Debye temperature, bulk modulus and Young's modulus for a set of crystals that contain zinc

The following 12 crystals that contain zinc were calculated with SevenNet-0 in SevenNet, and the table gives their Debye temperature, bulk modulus and Young's modulus.

| crystal | structure | elastic Debye temperature (K) | bulk modulus (GPa) | Young's modulus (GPa) |
|---|---|---|---|---|
| ZnCd2HgS4 | Cm | 208.8 | 54 | 46 |
| Gd3ZnC | Pm-3m | 243.7 | 76 | 88 |
| BaZn | CsCl type | 133.5 | 18 | 22 |
| Zn4Te2SeS | Pm | 186.5 | 49 | 37 |
| MgZn4O5 | Cm | 407.9 | 126 | 106 |
| ZnCd2TeSeS | Pmn2_1 | 180.2 | 44 | 38 |
| ZnCd2Co6Si3 | Cmmm | 387.8 | 193 | 158 |
| Zn6TeSe5 | P3m1 | 225.2 | 54 | 53 |
| Zn4S3O | P-43m | 331.5 | 70 | 77 |
| Mg2Zn3CdO6 | Cm | 394.2 | 118 | 100 |
| ZnS | zinc blende | 343.9 | 71 | 83 |
| ZnCd3Te3Se | R3m | 140.2 | 35 | 27 |

The Young's modulus ranges from 22 GPa for BaZn to 158 GPa for ZnCd2Co6Si3. A higher bulk modulus mostly goes with a higher Young's modulus in this set. A counterexample is Zn4Te2SeS against ZnCd2TeSeS: its bulk modulus is higher (49 GPa against 44 GPa), but its Young's modulus of 37 GPa is lower than the 38 GPa of ZnCd2TeSeS. For the 4 crystals in the table that contain selenium, the Young's modulus averages 39 GPa. The remaining crystals average 85 GPa.